Values of volume per atom and density in a set of crystals of space group I4/mmm

For 14 crystals of space group I4/mmm, the volume per atom and density were calculated with PBE using the unnamed plane-wave code, and the results are collected below. The mean atomic mass is taken from the formulas. It is not an output of the calculations.

| crystal | mean atomic mass (u) | volume per atom (Å³) | density (g/cm³) |
|---|---|---|---|
| Na2C | 19.3 | 19.59 | 1.6 |
| Mg4FeO3 | 25.1 | 12.72 | 3.3 |
| Mg4SiS2 | 27.1 | 23.10 | 1.9 |
| NiN2 | 28.9 | 8.43 | 5.7 |
| K2Be | 29.1 | 44.30 | 1.1 |
| WCl4F2 | 51.9 | 32.40 | 2.7 |
| Ga3S2 | 54.7 | 20.86 | 4.4 |
| HfSn3O8 | 55.2 | 11.28 | 8.1 |
| Ga3Sb | 82.7 | 22.05 | 6.2 |
| Y | 88.9 | 32.50 | 4.5 |
| CdSn2 | 116.6 | 26.86 | 7.2 |
| Bi2O | 144.7 | 25.33 | 9.5 |
| GaW2 | 145.8 | 15.75 | 15.4 |
| TiTa3 | 147.7 | 18.19 | 13.5 |

Values of density range from 1.1 g/cm³ for K2Be to 15.4 g/cm³ for GaW2. Crystals with a higher mean atomic mass tend to have a higher density as well.

Exceptions exist. One is K2Be, whose mean atomic mass of 29.1 u is higher than the 25.1 u of Mg4FeO3, while its density of 1.1 g/cm³ is lower than the 3.3 g/cm³ of Mg4FeO3. K2Be is less dense than Mg4FeO3 even though its atoms are heavier. The reason is that they take up more room, with a volume per atom of 44.30 Å³ against 12.72 Å³. The same kind of exception is seen for WCl4F2 relative to NiN2. The mean atomic mass of WCl4F2 is higher at 51.9 u versus 28.9 u, yet its density of 2.7 g/cm³ is lower than the 5.7 g/cm³ found for NiN2. The lower density of WCl4F2 comes from the space its atoms occupy: 32.40 Å³ per atom, against 8.43 Å³ for NiN2. This outweighs their greater mass. As PBE usually gives slightly larger volumes than measured, the densities here are likely slightly too low.